**Densities of states near the Fermi level of crystals of space group C2**

The table below lists the densities of states near the Fermi level of 7 crystals of space group C2, calculated with LDA in GPAW 26.7.0. All calculations start from structures previously relaxed with r2SCAN. Keep in mind that the mean atomic mass is taken from the formula and is not an output of the calculations.

```
crystal,mean atomic mass (u),DOS within 0.2 eV of the Fermi level (states/eV per atom)
W3Mo5,129,0.589
TaAl2W3Mo2,122,0.311
Cu4AuSn,95,0.269
Cu4AgSn,80,0.283
Cu4PdSn,80,0.328
NiCu4Sn,72,0.391
Ti2WSi2Ge4,70,0.307
```

The density of states near the Fermi level ranges from 0.269 states/eV per atom for Cu4AuSn to 0.589 states/eV per atom for W3Mo5. The density of states near the Fermi level and the mean atomic mass appear to vary independently here.